The table holds calculated defect formation energy and gap between filled and empty levels for 7 point defects in crystals that contain tin. All runs used PBE in Quantum ESPRESSO.

```
crystal        crystal structure                                                       defect  defect formation energy (eV)  gap between filled and empty levels (eV)
SnSiO4                      P2_1                          Sn-on-Si antisite, cell of 24 atoms                          4.72                                       2.4
Hf4Si2GeSnO16              P-4m2                    O vacancy (site 3 of 4), cell of 23 atoms                          3.25                                       2.2
SiGeSn2O8                   C2/m    O vacancy (next to 1 Ge, 1 Si and 1 Sn), cell of 35 atoms                          3.52                                       1.6
Si3Sn                        R3m  Sn-on-Si antisite (next to 3 Si and 1 Sn), cell of 28 atoms                         -0.65                                       0.2
Ge2SnTe3                      Cm                   Te vacancy (site 3 of 3), cell of 23 atoms                          2.07                                       0.1
Ge7Sn                      I-42m                                 Sn vacancy, cell of 31 atoms                          2.29                                       0.0
TiSn3S8                     R-3m                             H interstitial, cell of 25 atoms                         -0.10                                       0.0
```

The gap between filled and empty levels and the defect formation energy tend to rise together in this table. Compare the Sn-on-Si antisite in Si3Sn with the Sn vacancy in Ge7Sn: the Sn-on-Si antisite in Si3Sn has the larger gap between filled and empty levels (0.2 eV versus 0.0 eV), but a defect formation energy (-0.65 eV) that is lower than that of the Sn vacancy in Ge7Sn (2.29 eV). The crystals that contain oxygen, 3 in number, average 2.1 eV in gap between filled and empty levels, while the rest average 0.1 eV. All defects are neutral. Their energies refer to atoms exchanged with the pure elements.